Here we look at 8 crystals that contain sodium. Their shear modulus, maximum zone-centre phonon frequency without LO shift and Poisson's ratio were calculated with SevenNet-0, using SevenNet, and are collected in the table.

| crystal | shear modulus (GPa) | max. phonon at Γ, no LO shift (cm⁻¹) | Poisson's ratio |
|---|---|---|---|
| KNaTa2O6 (P4/mmm) | 106 | 826 | 0.26 |
| BaNaNb2O6 (P4/mmm) | 84 | 639 | 0.29 |
| NaPbO2 (P4/mmm) | 48 | 368 | 0.25 |
| NaBiO3 (R3c) | 48 | 580 | 0.27 |
| NaCaO2 (P4/mmm) | 34 | 312 | 0.30 |
| ThNaCuS3 (Cmcm) | 13 | 301 | 0.33 |
| Na2LiSbO4 (P-6m2) | 13 | 787 | 0.39 |
| Na6BiAs (P-6m2) | 6 | 175 | 0.35 |

As a rule, the maximum zone-centre phonon frequency without LO shift and the shear modulus rise together here, although the rule need not hold for every pair. Check Na2LiSbO4 and NaPbO2 for yourself. Na2LiSbO4 has the higher maximum zone-centre phonon frequency without LO shift (787 cm⁻¹, against 368 cm⁻¹ for NaPbO2), yet its shear modulus (13 GPa) is lower than that of NaPbO2 (48 GPa). The maximum zone-centre phonon frequency without LO shift ranges from 175 cm⁻¹ for Na6BiAs up to 826 cm⁻¹ for KNaTa2O6. It is worth remembering that calculations like these do not show which of the crystals can be made. Some exist only on paper.